The following table lists 12 crystals of space group P-3m1 together with their mean nearest-neighbour distance and elastic constant C13, values that were obtained from PBEsol calculations carried out in VASP.

```
crystal   mean nearest-neighbour distance (Å)  C13 (GPa)
Ca2MgSe3                               2.8426      35.65
CaZn2P2                                2.5063      36.21
CaZn2Sb2                               2.7763      29.04
Nb2Mo                                  2.7634     192.20
Ge3Se2S                                2.7310      45.74
Co2Cu                                  2.4347     103.16
Sn3Te2Se                               3.0653      37.87
CoAuSn2                                2.6046      81.89
CaZn2As2                               2.5983      31.39
Sc3C2Cl                                2.3321      43.90
AgPdSn2                                2.7386      70.32
CdPb2S3                                2.8350      52.87
```

The mean nearest-neighbour distance offers little guidance as to the elastic constant C13 here, since the two show no clear connection across the table. Within this set, Nb2Mo has the highest elastic constant C13, at 192.20 GPa, whereas CaZn2Sb2 has the lowest elastic constant C13, at 29.04 GPa.